### Computed density, volume per atom, formation energy and degree of spin polarisation near the Fermi level of crystals of three elements

For 9 crystals of three elements, the density, volume per atom, formation energy and degree of spin polarisation near the Fermi level given below were calculated with r2SCAN using the unnamed plane-wave code.

```
crystal    structure  density (g/cm³)  volume per atom (Å³)  formation energy (eV/atom)  degree of spin polarisation (%)
Fe2Co3Au3       P4mm           13.193                  13.8                        0.07                             62.4
V2Zn5Al         C222            6.486                  14.6                       -0.02                             94.5
TmInAg2      Heusler            9.879                  21.0                       -0.29                             83.3
Cr2AlN      P6_3/mmc            5.202                  11.6                       -0.39                              8.8
Al3FeCo4       Im-3m            6.853                  11.3                       -0.45                             78.7
NbVC2          P-6m2            5.832                  11.9                       -0.48                             10.7
Eu3BiP         P-6m2            5.805                  39.8                       -0.93                             97.1
CoSnF6         Fm-3m            3.837                  15.8                       -2.46                            100.0
ZrCoF6         Fm-3m            3.364                  16.3                       -3.28                            100.0
```

Where the volume per atom is larger, the degree of spin polarisation near the Fermi level is usually higher too. One departure from the trend concerns TmInAg2 and CoSnF6. The volume per atom is 21.0 Å³ for TmInAg2 and 15.8 Å³ for CoSnF6, while the degree of spin polarisation near the Fermi level is 83.3 % and 100.0 % respectively, so the degree of spin polarisation near the Fermi level of TmInAg2 is lower. Likewise, NbVC2 and Al3FeCo4 do not follow the pattern. With 11.9 Å³, NbVC2 has the larger volume per atom of the two, compared with 11.3 Å³ for Al3FeCo4, yet the degree of spin polarisation near the Fermi level of NbVC2 (10.7 %) is lower than that of Al3FeCo4 (78.7 %).